This table holds calculated densities of states at the Fermi level for 20 crystals that contain nitrogen. The calculations used PBE and were run in FLEUR. Structures were taken from an earlier relaxation with PBEsol. The mean atomic mass needs no calculation. It is fixed by the formula.

| crystal | DOS at the Fermi level (states/eV per atom) | mean atomic mass (u) |
|---|---|---|
| Zr2AlN (P6_3/mmc) | 0.381 | 56 |
| Sc3AlN (Pm-3m) | 0.478 | 35 |
| WN (P6_3/mmc) | 0.305 | 99 |
| TaN (zinc blende) | 0.705 | 97 |
| AlGaAsN (P3m1) | 0.100 | 46 |
| InTlSbN (P3m1) | 0.426 | 114 |
| TaWCN (Cm) | 0.092 | 98 |
| Zr3HfAlInN2 (P3m1) | 0.368 | 78 |
| ScZr3HfAlN2 (P3m1) | 0.639 | 69 |
| MoN (rock salt) | 0.845 | 55 |
| YInN2 (P4/mmm) | 0.013 | 58 |
| Mn4Co4CN (P4/mmm) | 0.978 | 48 |
| Sc3TlN (Pm-3m) | 0.457 | 71 |
| NbN (rock salt) | 0.468 | 53 |
| TiN (P6_3/mmc) | 0.576 | 31 |
| InTlPN (R3m) | 0.193 | 91 |
| ZrHfN (Cmmm) | 0.465 | 95 |
| MoN (P6_3/mmc) | 0.364 | 55 |
| AlW2N (P6_3/mmc) | 0.483 | 102 |
| GaInSbN (P3m1) | 0.232 | 80 |

Mn4Co4CN has the highest density of states at the Fermi level in the table, at 0.978 states/eV per atom. YInN2 has the lowest, at 0.013 states/eV per atom. No clear link between the density of states at the Fermi level and the mean atomic mass is seen here. Mean density of states at the Fermi level: 0.246 states/eV per atom for the 5 crystals that contain indium, 0.489 states/eV per atom for the rest.